**The densities of states near the Fermi level of crystals of space group P4/nmm**

In the table below are the densities of states near the Fermi level of 6 crystals of space group P4/nmm. These values were not taken from elsewhere but calculated by us with LDA in PySCF. All calculations start from structures that had previously been relaxed with PBEsol. The column for mean atomic mass is derived from the formulas alone and required no calculation.

```
crystal  DOS within 0.2 eV of the Fermi level (states/eV per atom)  mean atomic mass (u)
SmRuSi                                                        2.45                  93.2
MnAlGe                                                        0.65                  51.5
CeIr2P2                                                       0.61                 117.3
TaMoN                                                         0.23                  97.0
TaWN                                                          0.23                 126.3
NbSiAs                                                        0.20                  65.3
```

Among these crystals, SmRuSi has the highest density of states near the Fermi level, at 2.45 states/eV per atom, while NbSiAs has the lowest, at 0.20 states/eV per atom. The density of states near the Fermi level and the mean atomic mass do not appear to be connected in any clear way for these crystals.